Calculations with PBE in the unnamed code gave the density, lattice parameter c and Debye temperature shown below for 6 crystals of space group P4/mbm.

| crystal | density (g/cm³) | c (Å) | elastic Debye temperature (K) |
|---|---|---|---|
| LiRh2Si2 | 6.547 | 2.7599 | 452.4 |
| ScAlO3 | 4.137 | 3.6239 | 836.1 |
| SrHfO3 | 7.436 | 4.1801 | 493.7 |
| HfPbO3 | 10.087 | 4.1982 | 395.0 |
| LiY2Si2 | 3.738 | 4.2039 | 423.5 |
| Ca3Mg2 | 1.610 | 4.3139 | 239.6 |

- The Debye temperature is highest for ScAlO3, at 836.1 K, and lowest for Ca3Mg2, at 239.6 K.
- Most crystals with a higher Debye temperature show a smaller lattice parameter c.
- Compare ScAlO3 and LiRh2Si2. The Debye temperature is 836.1 K for ScAlO3 and 452.4 K for LiRh2Si2, and the lattice parameter c is 3.6239 Å for ScAlO3 and 2.7599 Å for LiRh2Si2. The crystal with the higher Debye temperature thus has the larger lattice parameter c, against the tendency.
- The 3 crystals that contain oxygen have a mean Debye temperature of 574.9 K. The others average 371.8 K.

Expect slightly high volumes and slightly low densities from PBE, compared with measurement.